This table covers 20 point defects in crystals that contain titanium. Their density of states near the Fermi level, distance to the site's neighbours and change in volume per atom were obtained from calculations with PBEsol in VASP 6.6.1.

| crystal | crystal structure | defect | DOS within 0.4 eV of the Fermi level (states/eV per atom) | mean distance to neighbours (Å) | change in volume (%) |
|---|---|---|---|---|---|
| HfTiSi2 | P2_1/m | 25% W | 0.428 | 2.6249 | -2.767 |
| Zr5TiN6 | P-6m2 | 5% Nb | 0.292 | 2.2244 | -0.570 |
| TiSb2 | I4/mcm | Mo-doped, cell of 24 atoms | 0.531 | 2.8701 | -0.408 |
| Ti2AlN | P6_3/mmc | 25% Zn | 0.449 | 2.8761 | -0.239 |
| TiTaAl2 | P4/mmm | Ga-doped, cell of 32 atoms | 0.612 | 2.8231 | -0.219 |
| TiAg | P4/nmm | Au-doped, cell of 32 atoms | 0.558 | 2.8815 | -0.025 |
| TiNb7N8 | Pmm2 | 14.3% Ta | 0.272 | 2.1832 | 0.045 |
| HfTiCN | R3m | 12.5% Zr | 0.279 | 2.2402 | 0.222 |
| Sr2TiNbO6 | P4/mmm | 16.7% N | 0.041 | 1.9998 | 0.351 |
| Ti3CrN4 | P4/mmm | C-doped, cell of 32 atoms | 0.436 | 2.0712 | 0.366 |
| TiSi2 | Cmcm | As-doped, cell of 30 atoms | 0.318 | 2.7886 | 0.712 |
| Ti3NbN4 | Cmmm | 12.5% C | 0.390 | 2.1065 | 0.743 |
| Ti4CN3 | Pm-3m | 6.25% Nb | 0.370 | 2.1578 | 0.823 |
| HfTiN2 | P4/mmm | 12.5% C | 0.353 | 2.1523 | 0.902 |
| HfTi3N4 | R-3m | Zr-doped, cell of 32 atoms | 0.383 | 2.1976 | 1.778 |
| Ti2SiGe | Cmmm | 25% Nb | 0.595 | 2.8126 | 2.364 |
| ZrTi2PdSi4 | Pm | 25% Ge | 0.486 | 2.6619 | 2.575 |
| TiSi | Cmmm | Bi-doped, cell of 32 atoms | 0.641 | 2.8916 | 3.937 |
| Ti4BS2N | P-3m1 | As-doped, cell of 32 atoms | 0.360 | 2.3936 | 4.623 |
| TiH2 | fluorite | Pb-doped, cell of 24 atoms | 0.461 | 2.4618 | 8.852 |

Among the crystals listed, Bi-doped TiSi has the highest density of states near the Fermi level, at 0.641 states/eV per atom, and Sr2TiNbO6 with 16.7% N the lowest density of states near the Fermi level, at 0.041 states/eV per atom. In most pairs of crystals, the one whose distance to the site's neighbours is larger also has the higher density of states near the Fermi level. Take HfTiCN with 12.5% Zr and C-doped Ti3CrN4. The distance to the site's neighbours of HfTiCN with 12.5% Zr is larger, 2.2402 Å against 2.0712 Å, but its density of states near the Fermi level, 0.279 states/eV per atom, is lower than that of C-doped Ti3CrN4, 0.436 states/eV per atom. The distance to the site's neighbours hardly distinguishes Ga-doped TiTaAl2 from As-doped TiSi2, at 2.8231 Å and 2.7886 Å, whereas the density of states near the Fermi level differs clearly: 0.612 states/eV per atom against 0.318 states/eV per atom. The 3 crystals that contain niobium have a mean density of states near the Fermi level of 0.234 states/eV per atom. For the others, the mean is 0.444 states/eV per atom.